Calculated density of states near the Fermi level and work function for films with (0001) faces

This table covers 10 films with (0001) faces. It gives their density of states near the Fermi level and work function, calculated with PBEsol. The program was CP2K. The atomic positions and cells were relaxed with PBE before this step.

| crystal | crystal structure | film | DOS within 0.2 eV of the Fermi level (states/eV per atom) | work function (eV) |
|---|---|---|---|---|
| Al3Pt2(0001) | P-3m1 | 5.2 Å | 0.32 | 4.51 |
| VSi2(0001) | P6_422 | 4.2 Å | 0.48 | 4.61 |
| WSiAs(0001) | – | 9 Å, As at the surface | 0.62 | 4.28 |
| TaSi2(0001) | P6_422 | 11.0 Å | 0.72 | 4.51 |
| Zr(0001) | hcp | 12.9 Å | 1.27 | 4.50 |
| Ir2Ru(0001) | CdI2 type | 6.7 Å | 1.29 | 5.50 |
| TaCo3(0001) | R-3m | 16.7 Å | 1.32 | 4.88 |
| NbCo3(0001) | P6_3/mmc | 8.3 Å | 1.78 | 5.04 |
| Ni(0001) | hcp | 4.1 Å | 1.94 | 5.10 |
| PdPtRh(0001) | – | 14 Å, Pt at the surface | 2.03 | 5.85 |

The work function and the density of states near the Fermi level tend to rise together. A larger work function usually comes with a higher density of states near the Fermi level. An exception: VSi2(0001) has a larger work function than Zr(0001) (4.61 eV against 4.50 eV). Its density of states near the Fermi level is lower all the same (0.48 states/eV per atom against 1.27 states/eV per atom). The work function ranges from 4.28 eV for WSiAs(0001) to 5.85 eV for PdPtRh(0001).